## Crystals that contain rubidium, calculated volume per atom, formation energy and band gap

For 9 crystals that contain rubidium, volume per atom, formation energy and band gap were calculated with r2SCAN using VASP and are tabulated below.

| crystal | structure | volume per atom (Å³) | formation energy (eV/atom) | band gap (eV) |
|---|---|---|---|---|
| RbInBr4 | P2_1/c | 35.2 | -1.4414 | 2.360 |
| Cs2RbBiF6 | Fm-3m | 23.6 | -2.8410 | 5.265 |
| CsRbPdCl6 | F-43m | 28.8 | -1.4281 | 1.534 |
| RbCdF3 | cubic perovskite | 17.4 | -2.7146 | 3.901 |
| RbO | P6_3/mmc | 20.7 | -1.0998 | 2.680 |
| RbAsTe2 | P4/mbm | 35.9 | -0.3134 | 0.000 |
| RbAlSiO4 | P6_3 | 15.1 | -3.0663 | 5.266 |
| Rb2CdSe2O6 | R-3m | 17.2 | -1.4387 | 4.406 |
| RbAu5 | P6/mmm | 22.0 | -0.2237 | 0.000 |

A larger volume per atom tends to go with a smaller band gap, with some exceptions. Compared with RbAu5, RbInBr4 has the larger volume per atom (35.2 Å³ against 22.0 Å³), yet its band gap of 2.360 eV is larger than the 0.000 eV of RbAu5.

Calculations of this kind cannot tell whether each crystal can be made, and some of them exist only on paper.